Calculations with PBE+D3 in CP2K provided the formation energy, density, bulk modulus and maximum zone-centre phonon frequency without LO shift of the 16 crystals that contain tin listed here.

```
crystal      structure  formation energy (eV/atom)  density (g/cm³)  bulk modulus (GPa)  max. phonon at Γ, no LO shift (cm⁻¹)
SnPbCl6             R3                      -1.104             3.71                12.8                                276.68
SnPbBr6             R3                      -0.958             4.82                13.5                                186.84
ZnSnBr6             R3                      -0.926             4.60                18.3                                215.45
Sn4SeS7           P3m1                      -0.421             4.53                32.9                                320.55
Sn2TeSeS2         P3m1                      -0.276             5.34                29.1                                297.82
Ge9Sn             Imm2                       0.022             5.12                53.9                                266.85
In2Ag4SnSb        Pmm2                       0.047             8.52                64.9                                154.54
GaGeSn2             Cm                       0.070             6.68                54.3                                188.03
GeSn2Sb             Cm                       0.076             6.79                52.5                                150.76
SiGeSn2            R3m                       0.119             4.86                49.0                                324.96
CdSnN2           P-4m2                       0.238             6.67               111.3                                543.61
ZnSnSeC     I2_12_12_1                       0.260             5.79                78.0                                568.31
Sn3N4           P6_3/m                       0.384             5.68               103.0                                728.63
SiSnC2          P6_3mc                       0.466             5.33               157.7                                877.72
SiSnC2             R3m                       0.683             5.10               132.5                                869.82
GeSn3C2           Imm2                       0.786             6.20                81.5                                534.14
```

- SiSnC2 (P6_3mc) shows the highest bulk modulus in the table, 157.7 GPa, while SnPbCl6 shows the lowest, 12.8 GPa.
- In general, the formation energy is higher where the bulk modulus is higher.
- In2Ag4SnSb and SiGeSn2 run against this tendency. The bulk modulus is 64.9 GPa for In2Ag4SnSb and 49.0 GPa for SiGeSn2, but the formation energy of In2Ag4SnSb, 0.047 eV/atom, is lower than that of SiGeSn2, 0.119 eV/atom.